Table of elastic constant C11, Debye temperature and elastic constant C44 for crystals that contain hafnium

The values of elastic constant C11, Debye temperature and elastic constant C44 in this table are calculated, not measured. They come from SevenNet-0+D3(BJ) runs in SevenNet for 15 crystals that contain hafnium.

| crystal | structure | C11 (GPa) | elastic Debye temperature (K) | C44 (GPa) |
|---|---|---|---|---|
| HfSi5N8 | F-43m | 405.4 | 693.94 | 144.3 |
| Y4HfSi3O14 | R-3m | 353.0 | 625.06 | 121.5 |
| HfSi2SnO8 | I-4m2 | 380.8 | 592.13 | 88.0 |
| Y4HfGe3O14 | R-3m | 312.6 | 558.16 | 104.8 |
| Mg2HfGeO6 | R3 | 291.5 | 531.21 | 71.1 |
| Y4Zr3HfO14 | R-3m | 275.1 | 529.90 | 89.8 |
| Zr3Hf2O10 | R-3m | 360.0 | 528.11 | 132.8 |
| ZrHfGe2O8 | I-4m2 | 354.4 | 522.72 | 73.2 |
| Hf5SiN8 | F-43m | 368.2 | 441.30 | 86.4 |
| Hf2SiSnO8 | I-4m2 | 331.5 | 438.08 | 43.0 |
| ZrHfTiGeO8 | I-4 | 353.4 | 434.57 | 50.4 |
| MgHf2ZnO6 | R3 | 273.6 | 408.21 | 53.8 |
| NaHf2BiO6 | P4/mmm | 308.2 | 407.68 | 51.4 |
| HfCdO3 | R3c | 292.3 | 402.15 | 73.6 |
| BaHfS3 | cubic perovskite | 148.4 | 284.64 | 25.0 |

Where the elastic constant C44 is higher, the Debye temperature is mostly higher too. Compare Zr3Hf2O10 with HfSi2SnO8. The elastic constant C44 of Zr3Hf2O10 is higher, at 132.8 GPa versus 88.0 GPa. Its Debye temperature, at 528.11 K versus 592.13 K, is lower all the same. HfCdO3 too goes against the tendency when set beside Hf2SiSnO8. It has the higher elastic constant C44 of the two, 73.6 GPa compared with 43.0 GPa for Hf2SiSnO8. Its Debye temperature, 402.15 K, is lower than the 438.08 K found for Hf2SiSnO8. HfSi5N8 has the highest Debye temperature in the table, at 693.94 K. BaHfS3 has the lowest, at 284.64 K.